# Results for point defects in crystals that contain germanium: change in volume per atom and maximum atomic spin moment

The change in volume per atom and maximum atomic spin moment of 21 point defects in crystals that contain germanium were computed with the unnamed code, using PBE, and are shown in the following table.

```
crystal     crystal structure                                              defect  change in volume (%)  max. spin moment of an atom (μB)
HfGeO4                 I4_1/a                          Bi-doped, cell of 24 atoms                  5.74                             0.145
Co3Ge2                  P-6m2                          Sn-doped, cell of 30 atoms                  1.56                             0.958
CoNiGe2                Pmc2_1     12.5% Fe, +2% biaxial strain in the (100) plane                 −0.04                             1.028
ScFeGe                  P-62m                          Cr-doped, cell of 27 atoms                  0.88                             2.355
Si3GeO8                  P2/m                           N-doped, cell of 48 atoms                  0.43                             0.545
GeFe2O4                spinel                          Cu-doped, cell of 28 atoms                  0.70                             3.522
Ge                        R-3  12.5% Mn, +2.4% biaxial strain in the (0001) plane                −19.43                             0.621
Co3NiSiGe                  Pm                                            16.7% Pd                  4.58                             0.770
MgGeSnO5                 Amm2                           N-doped, cell of 48 atoms                  1.02                             0.642
Si5GeN8                   I-4                          Al-doped, cell of 56 atoms                  0.75                             0.049
ZrHfSiGeO8                I-4                           V-doped, cell of 48 atoms                 −1.67                             0.901
FeNi4Ir2Ge               Pmmm   12.5% Cu, −0.5% biaxial strain in the (100) plane                  0.34                             2.876
Ge2Se3S                    C2                                            16.7% As                 −3.39                             0.309
GeSnP4O14                  P1                                            12.5% Si                  1.90                             0.132
Li2GeO3                Cmc2_1                           N-doped, cell of 36 atoms                  0.84                             0.552
Sc2ZnGeO6                  R3                                             4.17% F                  0.62                             0.135
SiGeSnN4               P2_1/m                                               25% B                 −4.06                             0.210
Mn3Fe3Ge2                Amm2                                            16.7% Co                 −0.16                             2.027
Si2GeO6                    C2                          In-doped, cell of 36 atoms                  4.03                             0.149
Co2Ni2SiGe                 Pm                                              25% Pt                  4.65                             0.612
Cu4SiGeO8                 I-4                                             6.25% N                 −0.44                             0.574
```

Of the crystals in the table, Cu-doped GeFe2O4 has the largest maximum atomic spin moment (3.522 μB) and Al-doped Si5GeN8 the smallest (0.049 μB). Sorting the crystals by maximum atomic spin moment does not bring the change in volume per atom into any recognisable order. Although Ge with 12.5% Mn and Co2Ni2SiGe with 25% Pt agree closely in maximum atomic spin moment (0.621 μB, 0.612 μB), they differ clearly in change in volume per atom (−19.43 %, 4.65 %). The mean maximum atomic spin moment is 2.695 μB for the 4 crystals that contain iron and 0.490 μB for all others.